Point defects in crystals that contain oxygen, calculated distance to the site's neighbours, maximum gap near the Fermi level and change in volume per atom

The table lists the distance to the site's neighbours, maximum gap near the Fermi level and change in volume per atom of 9 point defects in crystals that contain oxygen, calculated with PBE in Quantum ESPRESSO 7.5.

```
crystal    crystal structure                                            defect  mean distance to neighbours (Å)  max. gap near the Fermi level (eV)  change in volume (%)
HfO2                  P2_1/c                         H-doped, cell of 24 atoms                             2.12                                 3.8                -0.509
HfTiGe2O8               Cmmm                        Ta-doped, cell of 24 atoms                             2.00                                 1.5                 3.218
Ga2O3                   C2/m                                            25% Ge                             1.91                                 1.0                 4.095
Cu2O                    Cmme  12.5% N, +2.4% biaxial strain in the (110) plane                             1.82                                 0.4                -0.558
PbTiO3                  P4mm                                           5.56% N                             1.82                                 1.7                -0.852
NaLiNb2O6                 R3                         W-doped, cell of 40 atoms                             1.92                                 2.4                -0.526
SrTiO3                  Imma                                           8.33% F                             2.15                                 2.1                 1.294
Si3GeO8                 Pmmm                                          12.5% Cl                             2.44                                 1.9                39.901
W3MoO12                 Pmm2                        Ta-doped, cell of 32 atoms                             1.95                                 0.7                 0.858
```

Where the distance to the site's neighbours is larger, the change in volume per atom is mostly larger too. Although H-doped HfO2 has a larger distance to the site's neighbours than Ga2O3 with 25% Ge (2.12 Å and 1.91 Å), its change in volume per atom of -0.509 % is smaller than the 4.095 % of Ga2O3 with 25% Ge.